Listed below are 11 crystals of four elements with their minimum direct gaps, as computed with r2SCAN in VASP 6.6.1. The structures used here had been relaxed previously with a separate method, PBEsol. The mean atomic mass is not a result of the calculations. It follows from the chemical formula.

| crystal | structure | minimum direct gap (eV) | mean atomic mass (u) |
|---|---|---|---|
| LiScZr2O6 | C2/m | 4.0 | 33.0 |
| Li2NbSbO6 | R-3 | 3.8 | 32.5 |
| BaHfAl2O6 | I-42m | 3.8 | 46.6 |
| Ca2TiSnO6 | I4/m | 3.6 | 34.3 |
| CdSiH2O4 | Pm | 3.2 | 25.8 |
| Ba2HfTiO6 | P4mm | 3.0 | 59.7 |
| LaScPbO4 | I4mm | 2.5 | 65.0 |
| Cs6ZnSnS6 | Cm | 2.4 | 83.9 |
| Zr2TiGeO8 | C2/m | 2.0 | 35.9 |
| Zn2Be3Cd2Se7 | R3m | 1.8 | 66.8 |
| CsKSn2Cl6 | P4/mmm | 0.8 | 62.2 |

Where the mean atomic mass is higher, the minimum direct gap is mostly smaller. Although Cs6ZnSnS6 has a higher mean atomic mass than CsKSn2Cl6 (83.9 u and 62.2 u), its minimum direct gap of 2.4 eV is larger than the 0.8 eV of CsKSn2Cl6. For the 8 crystals that contain oxygen, the minimum direct gap averages 3.2 eV. The remaining crystals average 1.7 eV. The minimum direct gap is largest for LiScZr2O6, at 4.0 eV, and smallest for CsKSn2Cl6, at 0.8 eV.